# Listing of density of states near the Fermi level, work function and mean nearest-neighbour distance for films that contain selenium

The density of states near the Fermi level, work function and mean nearest-neighbour distance of 9 films that contain selenium follow, all computed in CP2K 2026.2 with LDA.

```
crystal,crystal structure,film,DOS within 0.2 eV of the Fermi level (states/eV per atom),work function (eV),mean nearest-neighbour distance (Å)
Cu2GeSe3(010),Imm2,17.5 Å,0.13,4.85,2.33
Ti3SeO5(100),–,"14 Å, Se at the surface",0.30,5.61,1.96
NiTeSe(11-20),P3m1,9.3 Å,0.54,4.95,2.35
GeSb2Te2Se2(10-11),R-3m,3.5 Å,0.46,4.99,2.74
ScBSe3(100),I-4m2,5.4 Å,0.54,4.93,2.21
CuSe2(100),Pnnm,12.4 Å,0.47,5.08,2.38
Cu3SeO2(101),–,"8 Å, Se at the surface",0.54,5.03,1.96
Ni4Te3Se(10-10),–,"14 Å, Se at the surface",0.65,5.09,2.54
Cd2SeS(110),P4/mmm,8.3 Å,0.17,5.27,2.69
```

- Sorted by mean nearest-neighbour distance, the crystals show no clear pattern in density of states near the Fermi level.
- Of the crystals listed, 3 contain tellurium. Their mean density of states near the Fermi level is 0.55 states/eV per atom, that of the others 0.36 states/eV per atom.
- With almost equal mean nearest-neighbour distances (2.33 Å and 2.35 Å), Cu2GeSe3(010) and NiTeSe(11-20) still differ clearly in density of states near the Fermi level: 0.13 states/eV per atom against 0.54 states/eV per atom.
- At the top in density of states near the Fermi level stands Ni4Te3Se(10-10) with 0.65 states/eV per atom, at the bottom Cu2GeSe3(010) with 0.13 states/eV per atom.